## Point defects in crystals that contain gallium, with calculated gap between filled and empty levels and maximum atomic spin moment

Listed below are 19 point defects in crystals that contain gallium with their gap between filled and empty levels and maximum atomic spin moment, as calculated with HSE06@PBE in GPAW 26.7.0. Before these calculations, all structures had been relaxed using PBEsol.

| crystal | crystal structure | defect | gap between filled and empty levels (eV) | max. spin moment of an atom (μB) |
|---|---|---|---|---|
| GaN | wurtzite | Ga vacancy, cell of 35 atoms | 0.5 | 0.233 |
| Al2GaInN4 | Pm | In vacancy, cell of 31 atoms | 0.5 | 0.233 |
| AlGa5N6 | P31m | Ga vacancy (site 1 of 2), cell of 35 atoms | 0.5 | 0.240 |
| AlGaInN3 | Imm2 | In vacancy, cell of 29 atoms | 0.6 | 0.234 |
| AlGaInP3 | C2 | In vacancy (site 2 of 2), cell of 35 atoms | 0.7 | 0.128 |
| AlGa2InO6 | Cm | Ga vacancy (4-fold site), cell of 29 atoms | 0.7 | 0.412 |
| Ga5InN6 | R3 | Ga vacancy (site 2 of 3), cell of 23 atoms | 0.9 | 0.270 |
| Al2Ga2InN5 | Cm | Al vacancy (site 2 of 2), cell of 29 atoms | 0.9 | 0.258 |
| Li3Al2GaO6 | C2/m | Hg-doped, cell of 36 atoms | 0.9 | 0.221 |
| GaInO3 | Cm | In vacancy (4-fold site), cell of 29 atoms | 1.0 | 0.473 |
| AlGa2N3 | I-4m2 | Ga vacancy, cell of 29 atoms | 1.1 | 0.233 |
| Ga2CS | R3m | Ga vacancy (3-fold site), cell of 27 atoms | 1.3 | 0.249 |
| Al3GaB2N6 | P31m | B vacancy, cell of 35 atoms | 1.3 | 0.238 |
| GaAgO2 | R-3m | O interstitial, cell of 29 atoms | 1.3 | 0.418 |
| AlGaIn2N4 | Pc | In vacancy (site 2 of 2), cell of 31 atoms | 1.4 | 0.182 |
| GaAl3N4 | Pm | N interstitial, cell of 33 atoms | 1.9 | 0.215 |
| AlGaO3 | R3 | N-doped, cell of 40 atoms | 2.8 | 0.264 |
| GaNO4 | I-4 | Ge-doped, cell of 24 atoms | 2.9 | 0.236 |
| GaF3 | R-3c | 4.17% S | 2.9 | 0.482 |

Between the gap between filled and empty levels and the maximum atomic spin moment, the table revealed no consistent tendency. Of the crystals listed, GaF3 with 4.17% S had the largest maximum atomic spin moment, 0.482 μB, and the In vacancy in AlGaInP3 had the smallest maximum atomic spin moment, 0.128 μB.